### Table of maximum zone-centre phonon frequency without LO shift, Young's modulus and minimum optical phonon frequency for crystals of space group P2_1/c

For 13 crystals of space group P2_1/c, the maximum zone-centre phonon frequency without LO shift, Young's modulus and minimum optical phonon frequency listed here were obtained from calculations with PET-OMat-S, carried out in UPET.

| crystal | max. phonon at Γ, no LO shift (cm⁻¹) | Young's modulus (GPa) | min. optical phonon at Γ (cm⁻¹) |
|---|---|---|---|
| TaFeO4 | 833.56 | 174.47 | 66 |
| CrCoTe4 | 315.29 | 135.55 | 75 |
| VWO4 | 898.81 | 246.65 | 123 |
| MnRhS4 | 405.75 | 295.37 | 166 |
| La2SnPbS6 | 271.97 | 49.24 | -41 |
| TaIrO4 | 796.89 | 260.23 | -122 |
| YNbO4 | 781.67 | 206.49 | -154 |
| ScNbO4 | 749.00 | 240.13 | -167 |
| Cu2BiS3 | 405.32 | 41.52 | 31 |
| HfSnS4 | 374.37 | 83.76 | 39 |
| Al9Pt2 | 416.48 | 121.18 | -27 |
| MgNiTe4 | 239.36 | 58.09 | 50 |
| TaVO4 | 840.29 | 255.70 | 70 |

Taken as a whole, the table shows a higher maximum zone-centre phonon frequency without LO shift for crystals whose Young's modulus is higher. Compare MnRhS4 and TaFeO4: the Young's modulus is higher for MnRhS4 (295.37 GPa against 174.47 GPa), whereas the maximum zone-centre phonon frequency without LO shift of MnRhS4 is lower (405.75 cm⁻¹ against 833.56 cm⁻¹). This does not follow the tendency. Of the crystals in the table, VWO4 has the highest maximum zone-centre phonon frequency without LO shift, at 898.81 cm⁻¹, and MgNiTe4 the lowest, at 239.36 cm⁻¹. The mean maximum zone-centre phonon frequency without LO shift is 816.70 cm⁻¹ for the 6 crystals that contain oxygen, as against 346.93 cm⁻¹ for the rest of the table. Where a phonon frequency in the table carries a negative sign, the frequency is in fact imaginary. The structure is then unstable in the form considered.